The table lists lattice parameter a and Young's modulus for 12 crystals of the Cu3Au type, calculated with SevenNet-0 in SevenNet.

| crystal | a (Å) | Young's modulus (GPa) |
|---|---|---|
| Ni3Rh | 3.6139 | 211.84 |
| NiPt3 | 3.8763 | 180.65 |
| Co3Pd | 3.6447 | 152.10 |
| Pd3Pt | 3.9572 | 127.62 |
| ScPt3 | 4.0083 | 116.67 |
| ThRh3 | 4.1398 | 109.87 |
| ZrZn3 | 4.0687 | 100.32 |
| Ag3W | 4.1297 | 91.06 |
| GaRu3 | 3.8220 | 51.09 |
| NiAu3 | 4.0295 | 40.81 |
| InAg3 | 4.2382 | 33.69 |
| ThSn3 | 4.7596 | 29.89 |

The Young's modulus ranges from 29.89 GPa for ThSn3 to 211.84 GPa for Ni3Rh. In most cases a larger lattice parameter a comes with a lower Young's modulus. ScPt3 and GaRu3 run against this: ScPt3 has the larger lattice parameter a (4.0083 Å against 3.8220 Å), yet its Young's modulus is higher, 116.67 GPa against 51.09 GPa. ScPt3 and NiAu3 have nearly the same lattice parameter a (4.0083 Å and 4.0295 Å), but their Young's modulus differs clearly: 116.67 GPa against 40.81 GPa. Averaged over the 3 crystals that contain nickel, the Young's modulus is 144.43 GPa, against 90.26 GPa for the remaining ones.